Here we list mean nearest-neighbour distance and Fermi velocity for 20 crystals of two elements. The calculations used r2SCAN and were run in GPAW 26.7.0.

| crystal | structure | mean nearest-neighbour distance (Å) | mean Fermi velocity (×10⁵ m/s) |
|---|---|---|---|
| Cu3Sn | Fm-3m | 2.64 | 13.13 |
| AgRe | CsCl type | 2.72 | 5.08 |
| YAs | CsCl type | 3.09 | 4.09 |
| NiRu2 | Immm | 2.60 | 3.92 |
| AlRu | R-3m | 2.57 | 4.70 |
| Hg2Pt | antifluorite | 2.80 | 11.40 |
| Li2Zn | P6/mmm | 2.56 | 9.16 |
| V2Cl | C222 | 2.39 | 2.54 |
| TiAg | P4/nmm | 2.85 | 4.60 |
| HfSi | Cmmm | 2.71 | 5.41 |
| AuPt3 | Cu3Au type | 2.83 | 4.25 |
| GaSb | I-4m2 | 2.84 | 12.87 |
| MoGe2 | I4/mmm | 2.66 | 4.16 |
| NbS | zinc blende | 2.37 | 4.08 |
| Hg2C | antifluorite | 2.61 | 4.97 |
| WC | wurtzite | 1.97 | 3.56 |
| HgSe | rock salt | 2.88 | 5.96 |
| TiGa3 | I4/mmm | 2.66 | 6.05 |
| TaB | rock salt | 2.29 | 6.32 |
| PtGe | zinc blende | 2.41 | 9.83 |

In this table, the Fermi velocity says little about the mean nearest-neighbour distance. The Fermi velocity is highest for Cu3Sn and lowest for V2Cl. The values are 13.13 ×10⁵ m/s and 2.54 ×10⁵ m/s. YAs and NbS are close in Fermi velocity, with 4.09 ×10⁵ m/s and 4.08 ×10⁵ m/s. Still, their values of mean nearest-neighbour distance are far apart, 3.09 Å and 2.37 Å.